Below are the band gap and surface energy for 15 films with (0001) faces that contain oxygen. All values were calculated with r2SCAN using VASP 6.6.1.

| crystal | crystal structure | film | band gap (eV) | surface energy (J/m²) |
|---|---|---|---|---|
| La2O3(0001) | P-3m1 | 6.0 Å | 4.402 | 0.8 |
| MgCuO3(0001) | R-3 | 18.2 Å | 0.000 | 0.9 |
| GeO2(0001) | P3_221 | 11.4 Å | 4.236 | 0.7 |
| MgSiO3(0001) | R-3 | 18.3 Å | 4.590 | 1.3 |
| MgTiO3(0001) | R-3 | 4.6 Å | 3.966 | 1.3 |
| LuOF(0001) | R-3m | 12.4 Å | 5.059 | 1.2 |
| Sc2O3(0001) | R-3c | 9.6 Å | 4.634 | 1.5 |
| LuInO3(0001) | R-3 | 9.8 Å | 2.590 | 1.8 |
| SnO2(0001) | P3_221 | 12.5 Å | 2.086 | 0.4 |
| Ga2O3(0001) | R-3c | 4.5 Å | 2.872 | 1.3 |
| ScInO3(0001) | R-3 | 9.6 Å | 3.468 | 1.4 |
| SiO2(0001) | P3_221 | 7.3 Å | 4.322 | 2.6 |
| TiZnO3(0001) | R-3 | 4.6 Å | 3.293 | 0.8 |
| LaOF(0001) | R-3m | 13.4 Å | 4.508 | 0.9 |
| In2O3(0001) | R-3c | 9.7 Å | 1.919 | 1.4 |

LuOF(0001) has the largest band gap in the table, 5.059 eV, and MgCuO3(0001) the smallest, 0.000 eV. The band gap and the surface energy show no clear relation in this table. Although La2O3(0001) and SiO2(0001) match closely in band gap, at 4.402 eV and 4.322 eV, their surface energy is clearly different, 0.8 J/m² against 2.6 J/m².